The calculations used PET-OMat-S as implemented in UPET. They were carried out for 12 crystals that contain molybdenum. The table gives the resulting maximum zone-centre phonon frequencies without LO shift. The mean atomic mass depends only on the formula. It is not an output of the calculations. Not every crystal listed has necessarily been made. Some exist only on paper. Calculations of this kind cannot decide the question.

\begin{tabular}{lrr}
\hline
crystal & mean atomic mass (u) & max. phonon at Γ, no LO shift (cm⁻¹) \\
\hline
AgMo (P4/nmm) & 101.91 & 225.9 \\
CoRu6Mo3 (P3m1) & 95.32 & 245.9 \\
Ni4Mo (I4/m) & 66.14 & 251.3 \\
NbMo3Si3Ge (Pm) & 67.21 & 417.0 \\
Ta2NbMoP4 (P3m1) & 84.33 & 418.8 \\
TaMoN (P3m1) & 96.97 & 476.1 \\
MoSeO2 (P4/mmm) & 51.73 & 541.5 \\
Nb7MoN8 (P2/m) & 53.65 & 564.5 \\
Sr3TiMoO7 (I4mm) & 43.22 & 624.1 \\
Ta2MoC3 (C2/m) & 82.31 & 690.3 \\
HfV2MoO8 (P2) & 42.03 & 757.5 \\
NbMoO5 (I4mm) & 38.41 & 908.8 \\
\hline
\end{tabular}

Sorted by maximum zone-centre phonon frequency without LO shift, the table starts with AgMo at 225.9 cm⁻¹. It ends with NbMoO5 at 908.8 cm⁻¹. Crystals with a higher mean atomic mass mostly have a lower maximum zone-centre phonon frequency without LO shift. TaMoN does not fit this pattern when set beside Ni4Mo. Its mean atomic mass is higher, 96.97 u against 66.14 u. Its maximum zone-centre phonon frequency without LO shift is higher, 476.1 cm⁻¹ against 251.3 cm⁻¹. A further counterexample is Ta2MoC3 compared with MoSeO2. The mean atomic mass of Ta2MoC3 is 82.31 u. The mean atomic mass of MoSeO2 is 51.73 u. Even so, the maximum zone-centre phonon frequency without LO shift of Ta2MoC3 is higher: 690.3 cm⁻¹ for Ta2MoC3 against 541.5 cm⁻¹ for MoSeO2. The 4 crystals that contain oxygen have a mean maximum zone-centre phonon frequency without LO shift of 708.0 cm⁻¹. The others have a mean of 411.2 cm⁻¹.